Lattice parameter a, Poisson's ratio and maximum zone-centre phonon frequency without LO shift of crystals of space group P-6m2

For 7 crystals of space group P-6m2, we calculated the lattice parameter a, Poisson's ratio and maximum zone-centre phonon frequency without LO shift using rVV10 as implemented in VASP, and the results are collected here.

```
crystal  a (Å)  Poisson's ratio  max. phonon at Γ, no LO shift (cm⁻¹)
WMoTe4    3.60            0.225                                   273
WMoSe4    3.36            0.239                                   331
WMoS4     3.22            0.239                                   445
WMo3S8    3.22            0.241                                   446
GaBP2     3.64            0.290                                   587
GePbC2    3.56            0.275                                   726
B2PN      2.93            0.305                                  1328
```

The Poisson's ratio ranges from 0.225 for WMoTe4 to 0.305 for B2PN. As a general tendency, the Poisson's ratio is higher in crystals whose maximum zone-centre phonon frequency without LO shift is higher.

For GePbC2 and GaBP2 the pattern is reversed: GePbC2 leads in maximum zone-centre phonon frequency without LO shift (726 cm⁻¹ against 587 cm⁻¹), yet its Poisson's ratio is lower (0.275 against 0.290). The mean Poisson's ratio comes to 0.236 across the 4 crystals that contain molybdenum, and to 0.290 across the others.